# Computed density, shear modulus and mean nearest-neighbour distance for a set of crystals of space group Cm

Here the density, shear modulus and mean nearest-neighbour distance of 13 crystals of space group Cm are shown. Each value was calculated in MACE, with MACE-MPA-0+D3(BJ) as the method.

```
crystal        density (g/cm³)  shear modulus (GPa)  mean nearest-neighbour distance (Å)
Hg5Te3Se2                7.754                11.94                               2.7326
Ga2In2Te2SeS             5.264                14.37                               2.5549
Sn6Se11S                 5.825                16.38                               2.6984
Bi3Sb3Te6Se2S            7.025                18.34                               2.9958
AlGa2In3Sb6              5.428                20.49                               2.7069
WMoTe4                   8.789                21.45                               2.7110
Hf2Sn2Se3S5              5.932                21.54                               2.5884
GaAlSb2                  4.912                25.98                               2.6505
Al6Sb5P                  4.090                27.20                               2.5256
Al2GaAs2P                3.850                38.79                               2.3893
Ga5AsP4                  4.386                41.52                               2.3669
WMo2Se3S3                6.922                43.79                               2.4455
Mg2Al3GaO8               3.831                60.77                               1.9068
```

A higher shear modulus mostly goes with a smaller mean nearest-neighbour distance in this table, but not in every case. The trend does not hold everywhere. Compared with Ga2In2Te2SeS, WMoTe4 has a higher shear modulus (21.45 GPa against 14.37 GPa), but its mean nearest-neighbour distance is larger (2.7110 Å against 2.5549 Å).